The table lists the band gaps of 9 crystals of space group P-6m2 that contain sulfur, calculated with PBE0@PBE in GPAW 26.7.0. Structural relaxation had been carried out beforehand with rev-vdW-DF2. The mean atomic mass needs no calculation beyond the formula itself.

| crystal | band gap (eV) | mean atomic mass (u) |
|---|---|---|
| HgSnS2 | 1.538 | 96 |
| CdSnS2 | 1.596 | 74 |
| MgSnS2 | 1.887 | 52 |
| MgSnSeS | 1.916 | 64 |
| WSeS | 1.946 | 98 |
| WMo3S8 | 2.036 | 61 |
| WMoS4 | 2.085 | 68 |
| ZnPbS2 | 2.516 | 84 |
| ZnSnS2 | 2.625 | 62 |

No clear link between the band gap and the mean atomic mass can be seen here. The band gap ranges from 1.538 eV for HgSnS2 to 2.625 eV for ZnSnS2.